### Table of effective hole mass, effective electron mass and minimum direct gap for crystals that contain zinc

Listed below are 10 crystals that contain zinc with their effective hole mass, effective electron mass and minimum direct gap, as obtained from optB88-vdW calculations in SIESTA. Unlike the other columns, the mean atomic mass is determined by the composition alone and does not come from the calculations.

| crystal | mean atomic mass (u) | hole mass (mₑ) | electron mass (mₑ) | minimum direct gap (eV) |
|---|---|---|---|---|
| Zn2SiO4 (Cmmm) | 31.8 | 2.086 | 0.2 | 2.09 |
| Zn4CdSe2S3 (R3m) | 62.8 | 0.358 | 0.1 | 1.31 |
| Zn2Cd3HgS6 (P3m1) | 71.7 | 0.349 | 0.1 | 0.75 |
| Mg2Zn3O5 (Imm2) | 32.5 | 1.232 | 0.2 | 1.61 |
| MgZnO2 (P-4m2) | 30.4 | 0.803 | 0.3 | 2.06 |
| Mg2ZnO3 (I4/mmm) | 27.0 | 0.906 | 0.3 | 3.27 |
| MgZnO2 (P-6m2) | 30.4 | 1.034 | 0.2 | 2.07 |
| Zn2CdSe2S (I-4m2) | 72.2 | 0.245 | 0.1 | 1.09 |
| MgZn5O6 (R3) | 37.3 | 0.604 | 0.2 | 1.34 |
| ZnSiN2 (R-3m) | 30.4 | 0.681 | 0.4 | 2.78 |

- The minimum direct gap ranges from 0.75 eV for Zn2Cd3HgS6 to 3.27 eV for Mg2ZnO3.
- For most crystals in the table, a larger minimum direct gap is accompanied by a lower mean atomic mass.
- One deviation is found for Zn2SiO4 and MgZnO2 (P-4m2). The minimum direct gap is 2.09 eV for Zn2SiO4 and 2.06 eV for MgZnO2 (P-4m2), while the mean atomic mass is 31.8 u and 30.4 u, so the mean atomic mass of Zn2SiO4 is higher despite its larger minimum direct gap.
- Averaged over the 3 crystals that contain sulfur, the minimum direct gap is 1.05 eV. For the other crystals the average is 2.17 eV.